For 9 point defects in crystals that contain zinc, we calculated the outward shift of the neighbours, maximum shift of a host atom and maximum atomic spin moment with PBEsol, using Quantum ESPRESSO. The results are collected in the table below.

| crystal | crystal structure | defect | mean outward shift of neighbours (Å) | max. shift of a host atom (Å) | max. spin moment of an atom (μB) |
|---|---|---|---|---|---|
| Zn2TeS | P3m1 | Te-on-Zn antisite (site 6 of 6), cell of 36 atoms | 0.28 | 0.4 | 0.019 |
| MgZnO2 | P-4m2 | Zn vacancy, cell of 31 atoms | 0.24 | 0.2 | 0.274 |
| ScZnInO4 | R3m | Zn vacancy, cell of 27 atoms | 0.24 | 0.3 | 0.450 |
| Zn2Co3O8 | P6_3mc | Co vacancy, cell of 25 atoms | 0.17 | 0.3 | 0.985 |
| Mg3ZnO4 | C2/m | Mg vacancy (site 2 of 2), cell of 31 atoms | 0.15 | 0.2 | 0.172 |
| ZnBe3O4 | I-42m | Zn vacancy, +0.5% biaxial strain in the (001) plane, cell of 31 atoms | 0.12 | 0.1 | 0.371 |
| Mg2ZnO3 | P-3m1 | Zn vacancy, +3% biaxial strain in the (0001) plane, cell of 23 atoms | 0.11 | 0.1 | 0.201 |
| MnZn | CsCl type | Zn-on-Mn antisite, cell of 32 atoms | 0.02 | 0.0 | 3.015 |
| Zn11Co2 | I-43m | Co-on-Zn antisite (site 1 of 3), cell of 26 atoms | -0.06 | 0.1 | 0.906 |

Among these crystals, the Te-on-Zn antisite in Zn2TeS has the largest outward shift of the neighbours, 0.28 Å, and the Co-on-Zn antisite in Zn11Co2 the smallest, -0.06 Å. In general, the outward shift of the neighbours is larger where the maximum shift of a host atom is larger, with some exceptions. Compared with the Zn vacancy in MgZnO2, the Co vacancy in Zn2Co3O8 has a larger maximum shift of a host atom (0.3 Å versus 0.2 Å) but an outward shift of the neighbours that is smaller (0.17 Å versus 0.24 Å), contrary to the general tendency.